## Calculated band gap, density and lattice parameter a for crystals with the cubic perovskite structure that contain oxygen

The table lists band gap, density and lattice parameter a for 12 crystals with the cubic perovskite structure that contain oxygen. All values were calculated at the vdW-DF-cx level with SIESTA 5.4.2.

```
crystal  band gap (eV)  density (g/cm³)  a (Å)
LaCuO3           0.000             7.33   3.84
CaTiO3           1.885             3.94   3.86
PbGeO3           0.000             9.27   3.89
LaGaO3           3.320             7.23   3.89
SrTiO3           1.833             5.10   3.91
BaTiO3           1.768             6.12   3.99
LaAgO3           0.000             7.27   4.07
SrHfO3           3.676             7.47   4.11
CsNbO3           1.261             6.54   4.11
LaAuO3           0.000             9.01   4.14
SrZrO3           3.259             5.32   4.14
BaSnO3           0.210             6.98   4.17
```

- We see no clear pattern between lattice parameter a and density in this set.
- The lattice parameter a ranges from 3.84 Å for LaCuO3 to 4.17 Å for BaSnO3.
- The mean lattice parameter a is 3.92 Å for the 3 crystals that contain titanium. It is 4.04 Å for all other entries.